This page collects the calculated minimum direct gap and lattice parameter a of 7 crystals of space group P6_3mc, obtained with AM05 in VASP. The mean atomic mass follows from the formula alone and was not calculated.

| crystal | mean atomic mass (u) | minimum direct gap (eV) | a (Å) |
|---|---|---|---|
| SiC | 20.05 | 3.020 | 3.0777 |
| ZnS | 48.72 | 2.197 | 3.7980 |
| ZnTe | 96.49 | 1.276 | 4.3009 |
| NaSnP | 57.56 | 1.209 | 3.8766 |
| TiSiC2 | 24.99 | 0.992 | 3.2206 |
| SnC | 65.36 | 0.910 | 3.5664 |
| ZrSiC2 | 35.83 | 0.649 | 3.3533 |

- Where the mean atomic mass is higher, the lattice parameter a is usually larger too.
- Not all crystals follow this. SnC has a higher mean atomic mass than ZnS (65.36 u against 48.72 u) but a smaller lattice parameter a (3.5664 Å against 3.7980 Å).
- The 4 crystals that contain carbon have a mean lattice parameter a of 3.3045 Å, the others one of 3.9918 Å.
- ZnTe has the largest lattice parameter a in the table, 4.3009 Å, and SiC the smallest lattice parameter a, 3.0777 Å.